Crystals of space group I-42m: lattice parameter a, band gap, bulk modulus and density

This table records the lattice parameter a, band gap, bulk modulus and density obtained for 7 crystals of space group I-42m. All values were calculated with HISS in the unnamed plane-wave code.

| crystal | a (Å) | band gap (eV) | bulk modulus (GPa) | density (g/cm³) |
|---|---|---|---|---|
| MgAg2SiSe4 | 5.7618 | 2.275 | 53.83 | 4.82 |
| Zn2AlAuTe4 | 6.1725 | 2.095 | 54.95 | 6.18 |
| MgCu2SiSe4 | 5.6836 | 2.617 | 64.59 | 4.67 |
| NaZn2AlTe4 | 6.4247 | 2.490 | 40.95 | 4.62 |
| Mg2AlAgSe4 | 5.9874 | 3.350 | 54.50 | 4.09 |
| Mg2GaAgTe4 | 6.4208 | 2.568 | 42.23 | 4.77 |
| Zn2AlAgTe4 | 6.2236 | 2.422 | 50.33 | 5.46 |

The calculated lattice parameter a was largest for NaZn2AlTe4 (6.4247 Å) and smallest for MgCu2SiSe4 (5.6836 Å). A higher bulk modulus generally went together with a smaller lattice parameter a.

Zn2AlAuTe4 was an exception when compared with MgAg2SiSe4. Its bulk modulus was higher, 54.95 GPa against 53.83 GPa, and yet its lattice parameter a was larger, 6.1725 Å against 5.7618 Å. The mean lattice parameter a was 5.8109 Å for the 3 crystals that contain selenium, and 6.3104 Å for the rest.